For 9 point defects in crystals that contain silicon we tabulate the defect formation energy and outward shift of the neighbours. These are computed results, obtained with PET-OMat-S+D3(BJ) using UPET 0.3.1.

\begin{tabular}{lrrrr}
\hline
crystal & crystal structure & defect & defect formation energy (eV) & mean outward shift of neighbours (Å) \\
\hline
Si2GeN4 & Pm & Ge-on-Si antisite (site 3 of 4), cell of 28 atoms & 2.4 & 0.079 \\
ZrHfSi2O8 & I-4 & Si vacancy (site 1 of 2), cell of 23 atoms & 13.9 & 0.174 \\
ZnSiAs2 & I-42d & Zn-on-Si antisite, −1\% biaxial strain in the (001) plane, cell of 32 atoms & 0.9 & 0.050 \\
SiGe3O8 & P2/m & Si-on-Ge antisite (site 1 of 2), cell of 48 atoms & -2.9 & -0.079 \\
Si3Ge3N8 & P-6 & Si vacancy, cell of 27 atoms & 11.6 & 0.095 \\
LaNbSi2O8 & I-4m2 & Si vacancy (site 1 of 2), cell of 35 atoms & 11.5 & 0.398 \\
SnSiO4 & Cmmm & Si vacancy, cell of 23 atoms & 13.3 & 0.197 \\
V6PtSi & Pm-3 & V-on-Si antisite, cell of 32 atoms & 1.7 & 0.010 \\
Si2SnC3 & Cm & Sn vacancy (site 2 of 2), cell of 23 atoms & 5.1 & 0.016 \\
\hline
\end{tabular}

There is a tendency, rather than a strict rule, for a higher defect formation energy to accompany a larger outward shift of the neighbours. Compare the Si vacancy in ZrHfSi2O8 with the Si vacancy in LaNbSi2O8. The defect formation energy is 13.9 eV for the Si vacancy in ZrHfSi2O8 and 11.5 eV for the Si vacancy in LaNbSi2O8, so the Si vacancy in ZrHfSi2O8 has the higher defect formation energy, but its outward shift of the neighbours is smaller: 0.174 Å against 0.398 Å.

All defects considered here are neutral. Their energies are given for atoms exchanged with the pure elements.